## Band gap and volume per atom of selected crystals that contain selenium

The band gap and volume per atom of 8 crystals that contain selenium were determined by PBEsol calculations in GPAW and are presented below.

```
crystal             band gap (eV)  volume per atom (Å³)
MnGaSe2Cl (P2/m)            0.000                  22.1
Ga2Au2Te3Se (Fmm2)          0.000                  23.4
TaAg3Te2Se2 (Cmm2)          1.270                  29.7
Cd2Pb2SeS3 (P3m1)           1.182                  29.4
MgCdSe2 (Pmc2_1)            1.511                  27.1
CuSe (P6_3/mmc)             0.000                  19.6
AlInCu2Se4 (I-4)            0.267                  22.7
ZnHgSeO (P3m1)              0.000                  18.8
```

A larger band gap is, for the most part, accompanied by a larger volume per atom. This tendency is not without exceptions. Although MgCdSe2 has the larger band gap (1.511 eV against 1.270 eV for TaAg3Te2Se2), its volume per atom of 27.1 Å³ is smaller than that of TaAg3Te2Se2, 29.7 Å³.